### Calculated values of outward shift of the neighbours, density of states near the Fermi level and maximum shift of a host atom for gallium vacancies

Using VASP with PBE, I obtained the outward shift of the neighbours, density of states near the Fermi level and maximum shift of a host atom of 10 gallium vacancies, listed in the table below.

| crystal | crystal structure | defect | mean outward shift of neighbours (Å) | DOS within 0.4 eV of the Fermi level (states/eV per atom) | max. shift of a host atom (Å) |
|---|---|---|---|---|---|
| Ga2InSb2P | P3m1 | Ga vacancy (next to 3 P and 1 Sb), cell of 23 atoms | -0.53 | 0.25 | 2.20 |
| GaInSbAs | R3m | Ga vacancy, cell of 27 atoms | -0.35 | 0.31 | 0.36 |
| HfGa2Ag | P4/mmm | Ga vacancy, cell of 31 atoms | -0.05 | 0.42 | 0.08 |
| Al5Ga2 | R-3m | Ga vacancy, cell of 27 atoms | -0.04 | 0.41 | 0.07 |
| Nb2GaC | P6_3/mmc | Ga vacancy, cell of 31 atoms | -0.01 | 0.45 | 0.08 |
| Ti2AlGa | Cmmm | Ga vacancy, cell of 31 atoms | -0.01 | 0.88 | 0.05 |
| Zr2Ga | I4/mcm | Ga vacancy, cell of 23 atoms | 0.00 | 1.03 | 0.04 |
| Ti2GaAs3 | P-6m2 | Ga vacancy, cell of 23 atoms | 0.00 | 0.47 | 0.07 |
| AlGaAsN | R3m | Ga vacancy, cell of 27 atoms | 0.18 | 0.12 | 0.45 |
| Al2GaAs2N | Imm2 | Ga vacancy, cell of 29 atoms | 0.44 | 0.14 | 0.95 |

The outward shifts of the neighbours show no clear dependence on the maximum shifts of a host atom in this table. In this set, the outward shift of the neighbours is largest for the Ga vacancy in Al2GaAs2N and smallest for the Ga vacancy in Ga2InSb2P.